## Calculated electron affinity, minimum direct gap and mean nearest-neighbour distance for single layers

For 10 single layers the calculated electron affinity, minimum direct gap and mean nearest-neighbour distance are given below. The calculations used WC and were run in SIESTA.

<table>
<tr><th>crystal</th><th>electron affinity (eV)</th><th>minimum direct gap (eV)</th><th>mean nearest-neighbour distance (Å)</th></tr>
<tr><td>BN</td><td>1.5</td><td>4.5</td><td>1.46</td></tr>
<tr><td>CdCl2</td><td>3.6</td><td>4.2</td><td>2.64</td></tr>
<tr><td>CdI2</td><td>3.7</td><td>2.8</td><td>2.99</td></tr>
<tr><td>Ga2SeS</td><td>3.6</td><td>2.6</td><td>2.40</td></tr>
<tr><td>InTe</td><td>3.7</td><td>1.7</td><td>2.82</td></tr>
<tr><td>Ga4TeSeS2</td><td>3.7</td><td>1.5</td><td>2.42</td></tr>
<tr><td>BP</td><td>4.3</td><td>0.9</td><td>1.88</td></tr>
<tr><td>BAs</td><td>4.1</td><td>0.9</td><td>1.96</td></tr>
<tr><td>BiSb5Se9</td><td>5.0</td><td>0.8</td><td>2.85</td></tr>
<tr><td>BSb</td><td>4.1</td><td>0.4</td><td>2.16</td></tr>
</table>

There is a tendency for the electron affinity to go down as the minimum direct gap goes up, with some exceptions. For BP and BSb the order is different: BP has the larger minimum direct gap (0.9 eV versus 0.4 eV), while its electron affinity (4.3 eV) is larger than that of BSb (4.1 eV).